Calculations with MACE-MPA-0, carried out in MACE, provided the outward shift of the neighbours and maximum shift of a host atom of the 14 point defects in crystals that contain nickel given in the table.

```
crystal      crystal structure                                                            defect  mean outward shift of neighbours (Å)  max. shift of a host atom (Å)
FeNi3               Cu3Au type                                      Fe vacancy, cell of 31 atoms                                 -0.02                           0.02
NiCu7                    Fm-3m                      Cu vacancy (next to 12 Cu), cell of 31 atoms                                 -0.03                           0.03
Al2NiRh                 P4/mmm                               Ni-on-Rh antisite, cell of 32 atoms                                 -0.03                           0.03
FeNiN                   P4/mmm                                      Ni vacancy, cell of 23 atoms                                 -0.02                           0.04
ZrHf2Ni4Sb4              I-42m                               Sb-on-Hf antisite, cell of 33 atoms                                 -0.02                           0.07
Mg2GaNi3                  R-3m                                      Ga vacancy, cell of 23 atoms                                 -0.01                           0.07
TiAl2CoNi2                Amm2  Ni vacancy (next to 6 Al, 2 Co, 4 Ni and 2 Ti), cell of 23 atoms                                 -0.01                           0.09
ScNiSb            half-Heusler                                      Sb vacancy, cell of 47 atoms                                  0.12                           0.12
TiNiSi4                   R-3m                                      Ni vacancy, cell of 23 atoms                                 -0.07                           0.16
CoNiSiGe                Pmn2_1                               Si-on-Ni antisite, cell of 32 atoms                                  0.02                           0.21
ZrZnNi4                  F-43m                               Ni-on-Zr antisite, cell of 24 atoms                                 -0.06                           0.24
Ni3PtSi2Ge2                 Pm                 Si-on-Ni antisite (site 1 of 3), cell of 32 atoms                                  0.04                           0.24
LaNiBN                  P4/nmm                                      La vacancy, cell of 31 atoms                                  0.03                           0.28
NiSi3P4                  I-42m                                Ni-on-P antisite, cell of 32 atoms                                 -0.03                           0.55
```

The maximum shift of a host atom does not follow the outward shift of the neighbours in any clear way for these crystals. The outward shift of the neighbours is largest for the Sb vacancy in ScNiSb (0.12 Å) and smallest for the Ni vacancy in TiNiSi4 (-0.07 Å).